### Volume per atom and shear modulus of crystals of two elements

For 13 crystals of two elements, volume per atom and shear modulus were calculated with PET-OMat-S using UPET 0.3.1. The results are tabulated below.

```json
[
  {"crystal": "GaFe", "structure": "CsCl type", "volume per atom (Å³)": 12.115, "shear modulus (GPa)": 56},
  {"crystal": "Si3Ge", "structure": "Fmm2", "volume per atom (Å³)": 22.317, "shear modulus (GPa)": 37},
  {"crystal": "SiO2", "structure": "I4_1/amd", "volume per atom (Å³)": 8.818, "shear modulus (GPa)": 154},
  {"crystal": "TiPt3", "structure": "Cu3Au type", "volume per atom (Å³)": 15.349, "shear modulus (GPa)": 103},
  {"crystal": "SrPd2", "structure": "cubic Laves", "volume per atom (Å³)": 20.824, "shear modulus (GPa)": 30},
  {"crystal": "ScPd5", "structure": "F-43m", "volume per atom (Å³)": 16.745, "shear modulus (GPa)": 51},
  {"crystal": "Si7Sn", "structure": "Pm", "volume per atom (Å³)": 22.061, "shear modulus (GPa)": 50},
  {"crystal": "ThP2", "structure": "Pnma", "volume per atom (Å³)": 21.714, "shear modulus (GPa)": 62},
  {"crystal": "TaSi2", "structure": "P6_422", "volume per atom (Å³)": 14.704, "shear modulus (GPa)": 129},
  {"crystal": "NbRu2", "structure": "cubic Laves", "volume per atom (Å³)": 15.698, "shear modulus (GPa)": 84},
  {"crystal": "Ta3Fe", "structure": "Fm-3m", "volume per atom (Å³)": 16.165, "shear modulus (GPa)": 62},
  {"crystal": "CoRh", "structure": "Pm", "volume per atom (Å³)": 12.700, "shear modulus (GPa)": 107},
  {"crystal": "MnPt3", "structure": "Cu3Au type", "volume per atom (Å³)": 15.091, "shear modulus (GPa)": 74}
]
```

- Where the shear modulus is higher, the volume per atom is mostly smaller.
- One exception is TiPt3 compared with GaFe: its shear modulus is higher (103 GPa against 56 GPa), but its volume per atom is larger (15.349 Å³ against 12.115 Å³).
- The tendency also fails for Si7Sn and SrPd2. With shear modulus values of 50 GPa and 30 GPa, Si7Sn has the higher shear modulus, yet its volume per atom, 22.061 Å³, is larger than that of SrPd2, 20.824 Å³.
- The volume per atom ranges from 8.818 Å³ for SiO2 to 22.317 Å³ for Si3Ge.